Calculated mean nearest-neighbour distance and shear modulus of crystals of space group Cm that contain nitrogen

This table lists 11 crystals of space group Cm that contain nitrogen with their mean nearest-neighbour distance and shear modulus. All values were calculated with PET-OMat-S in UPET 0.3.1.

```
crystal        mean nearest-neighbour distance (Å)  shear modulus (GPa)
YScAlN3                                       2.14                  104
Al3GaIn4N8                                    1.99                   78
Nb4VC2N3                                      2.14                  132
Y2Sc3AlN6                                     2.17                  108
TaMo2CN2                                      2.19                  217
TaMo3CN                                       2.12                   80
Al2In6SbN7                                    2.11                   36
Ti2Nb3CrN6                                    2.10                  109
Zr2Hf4C5N                                     2.31                  172
Zr2Hf2CN3                                     2.27                  146
Ta2NbWMo2C3N3                                 2.17                  163
```

Across the table, a larger mean nearest-neighbour distance is mostly found in crystals whose shear modulus is higher. For Nb4VC2N3 and Y2Sc3AlN6 the tendency is reversed: shear modulus 132 GPa against 108 GPa, mean nearest-neighbour distance 2.14 Å against 2.17 Å, so Nb4VC2N3 has the higher shear modulus but the smaller mean nearest-neighbour distance.